### Table of density, density of states near the Fermi level and Fermi velocity for crystals of two elements

We calculated the density, density of states near the Fermi level and Fermi velocity of 18 crystals of two elements with HSE06, using the unnamed code, and list them in the following table.

```
crystal               density (g/cm³)  DOS within 0.2 eV of the Fermi level (states/eV per atom)  mean Fermi velocity (×10⁵ m/s)
Al2Co (antifluorite)             4.29                                                      0.493                             7.4
CoSi2 (fluorite)                 5.15                                                      0.261                             9.8
Cu2O (antifluorite)              7.07                                                      0.615                             1.1
MoP (WC type)                    7.49                                                      0.289                             7.9
CoGe2 (fluorite)                 7.83                                                      0.368                             8.1
GaBi (rock salt)                 8.90                                                      0.514                            13.6
PdTe (NiAs type)                 9.08                                                      0.451                             5.5
AuSn (NiAs type)                11.39                                                      0.304                            12.6
ThBi (CsCl type)                12.14                                                      0.902                             4.7
PtSb (NiAs type)                12.77                                                      0.373                             9.0
PtAs (NiAs type)                12.81                                                      0.392                             7.8
TaMo (CsCl type)                13.93                                                      0.582                             8.2
Pd3Pt (Cu3Au type)              14.32                                                      1.300                             3.3
TaPd (P4/nmm)                   14.59                                                      0.359                             6.1
WMo (CsCl type)                 14.88                                                      0.422                             6.6
PtRh3 (Cu3Au type)              15.06                                                      0.994                             5.6
TaPt (P4/nmm)                   18.77                                                      0.325                             6.9
Au3Pt (Cu3Au type)              19.30                                                      0.339                             9.1
```

Compared across the table, Fermi velocity and density follow no evident pattern.